### Calculated density, maximum zone-centre phonon frequency without LO shift and elastic constant C12 for crystals of three elements

What follows is a table of density, maximum zone-centre phonon frequency without LO shift and elastic constant C12 for 8 crystals of three elements, computed with PET-MAD-S 1.6 in UPET. Unlike the other columns, the mean atomic mass follows from the formula alone.

```
crystal  structure  density (g/cm³)  max. phonon at Γ, no LO shift (cm⁻¹)  C12 (GPa)  mean atomic mass (u)
ScAuPb2    Heusler            11.24                                 104.9      66.03                   164
Hf2ZnPd    Heusler            12.34                                 157.7     136.84                   132
Hf4WN5      I4/mmm            14.19                                 575.0     253.09                    97
HfNb2C    P6_3/mmc             9.67                                 591.8     136.61                    94
Zn5SeS4        R3m             4.39                                 331.9      49.41                    53
TiNbSi2     P4/mmm             4.95                                 400.8     165.14                    49
Al2AsP       P-4m2             3.06                                 409.3      26.08                    40
Li4InGe      P-6m2             3.50                                 391.4      21.85                    36
```

Crystals with a higher elastic constant C12 mostly have a higher density as well, though not in every case. TiNbSi2 goes against this: its elastic constant C12 is higher than that of ScAuPb2 (165.14 GPa against 66.03 GPa), yet its density is lower, 4.95 g/cm³ against 11.24 g/cm³. The highest elastic constant C12 in the table belongs to Hf4WN5 at 253.09 GPa, and the lowest to Li4InGe at 21.85 GPa. Splitting the table, the 3 crystals that contain hafnium average 175.51 GPa in elastic constant C12, and the others 65.70 GPa.